This table presents the distance to the site's neighbours, change in volume per atom and density of states near the Fermi level of 13 point defects in crystals that contain silicon. The values were computed with HISS using the unnamed code.

| crystal | crystal structure | defect | mean distance to neighbours (Å) | change in volume (%) | DOS within 0.4 eV of the Fermi level (states/eV per atom) |
|---|---|---|---|---|---|
| BaSi2 | CdI2 type | 11.1% Sc | 3.0522 | -3.632 | 0.181 |
| MnAl2Si | P6_3/mmc | Sn-doped, cell of 32 atoms | 2.7245 | 1.560 | 0.253 |
| Zr5Si3 | P6_3/mcm | As-doped, cell of 32 atoms | 2.9352 | -0.008 | 0.370 |
| Ti5Si3 | P6_3/mcm | Al-doped, cell of 48 atoms | 2.7236 | 0.551 | 0.385 |
| Hf3Si2 | P4/mbm | 2.78% Nb | 2.7296 | -0.478 | 0.446 |
| Ti6SiGe2 | P-62m | Sb-doped, cell of 54 atoms | 2.6666 | 1.309 | 0.432 |
| Pt2Si | P-62m | 5.56% Ge | 2.5427 | 0.419 | 0.143 |
| Co3Si | P6_3/mmc | Ni-doped, cell of 24 atoms | 2.4196 | 0.676 | 0.359 |
| Nb2Si3C5 | P3m1 | 8.33% Sb | 2.0666 | 1.861 | 0.228 |
| Ti10Si3Ge3 | P-62m | Ni-doped, cell of 32 atoms | 2.6941 | -0.309 | 0.417 |
| YSi2 | I4_1/amd | Sb-doped, cell of 54 atoms | 2.6465 | 2.096 | 0.307 |
| TiSi | Pnma | Ag-doped, cell of 32 atoms | 2.6694 | 1.171 | 0.285 |
| FeCo2Si | Heusler | Sn-doped, cell of 32 atoms | 2.5246 | 2.653 | 0.108 |

As a rule, those crystals whose distance to the site's neighbours is larger have a change in volume per atom that is smaller. Not every pair follows the trend. Sn-doped MnAl2Si, whose distance to the site's neighbours is larger than that of Pt2Si with 5.56% Ge (2.7245 Å versus 2.5427 Å), has a change in volume per atom of 1.560 %, which is larger than the 0.419 % found for Pt2Si with 5.56% Ge.